# Single layers: effective hole mass and mean nearest-neighbour distance

For 14 single layers, the effective hole mass and mean nearest-neighbour distance were calculated with PBEsol using GPAW, and the results are given below.

| crystal | hole mass (mₑ) | mean nearest-neighbour distance (Å) |
|---|---|---|
| Mo2Te2SeS | 1.8 | 2.520 |
| HfSe2 | 0.2 | 2.659 |
| GeSn2Se4S2 | 0.4 | 2.539 |
| In4SeS3 | 3.9 | 2.531 |
| GeSnPCl | 0.3 | 2.495 |
| B6Se2C3S | 0.3 | 1.722 |
| GaS | 3.2 | 2.346 |
| As | 0.1 | 2.457 |
| SnIBr | 1.1 | 3.039 |
| B6SeC3S2 | 0.4 | 1.711 |
| In2Si2TeS5 | 0.5 | 2.281 |
| Ge2Sn2Se3S5 | 0.4 | 2.483 |
| CdCl2 | 1.0 | 2.623 |
| Ga3In3Te2Se4 | 0.3 | 2.543 |

For these crystals, knowing the mean nearest-neighbour distance says little about the effective hole mass. The effective hole mass of In4SeS3, 3.9 mₑ, is the largest value in the table, and that of As, 0.1 mₑ, is the smallest.